### Progress table: distance to the site's neighbours and change in volume per atom of point defects in crystals that contain nitrogen

In this round I calculated distance to the site's neighbours and change in volume per atom for 8 point defects in crystals that contain nitrogen using UPET with PET-OMat-S, and I list the values here.

\begin{tabular}{lrrrr}
\hline
crystal & crystal structure & defect & mean distance to neighbours (Å) & change in volume (\%) \\
\hline
Hf3Si3N8 & R3 & C-doped, cell of 28 atoms & 1.9022 & 1.1 \\
GaAlN2 & P3m1 & 16.7\% C & 2.0053 & 2.9 \\
GaN & wurtzite & Sb-doped, +0.75\% biaxial strain in the (0001) plane, cell of 36 atoms & 2.2049 & 1.8 \\
Ti5C2N3 & R-3m & 25\% B & 2.2173 & 1.1 \\
TaN & WC type & 5.56\% Nb & 2.2520 & 0.1 \\
Ga5InN6 & P3m1 & Pb-doped, cell of 36 atoms & 2.2630 & 3.3 \\
HfNb2CN2 & P-3m1 & Na-doped, cell of 24 atoms & 2.3189 & -0.5 \\
InAlN2 & P3m1 & 6.25\% S & 2.4541 & 3.3 \\
\hline
\end{tabular}

InAlN2 with 6.25% S comes out with the largest distance to the site's neighbours in the table, 2.4541 Å, while the smallest distance to the site's neighbours, 1.9022 Å, belongs to C-doped Hf3Si3N8. As far as these results go, there is no clear link between change in volume per atom and distance to the site's neighbours.